## Table of net spin moment per atom and lattice parameter a for crystals of space group P-6m2 that contain sulfur

The table lists 14 crystals of space group P-6m2 that contain sulfur with their net spin moment per atom and lattice parameter a. All values were calculated with PBE+D3(BJ) in GPAW 26.7.0.

| crystal | net moment per atom (μB) | a (Å) |
|---|---|---|
| ZrReTe2S2 | 0.05 | 3.530 |
| TiReSe2S2 | 0.13 | 3.326 |
| Nb3MoS8 | 0.00 | 3.263 |
| TiV3Se4S4 | 0.21 | 3.259 |
| TaFeS4 | 0.26 | 3.238 |
| ReW3Se4S4 | 0.04 | 3.234 |
| V3ReSe4S4 | 0.23 | 3.233 |
| NbFeS4 | 0.24 | 3.231 |
| NbReMo2S8 | 0.03 | 3.201 |
| NbMnS4 | 0.18 | 3.200 |
| TaV2MoS8 | 0.16 | 3.190 |
| ReW3S8 | 0.04 | 3.150 |
| VWMo2S8 | 0.07 | 3.149 |
| VMoS4 | 0.13 | 3.147 |

Knowing the net spin moment per atom of a crystal here gives no clear hint about its lattice parameter a. ZrReTe2S2 has the largest lattice parameter a, with 3.530 Å. VMoS4 has the smallest, with 3.147 Å.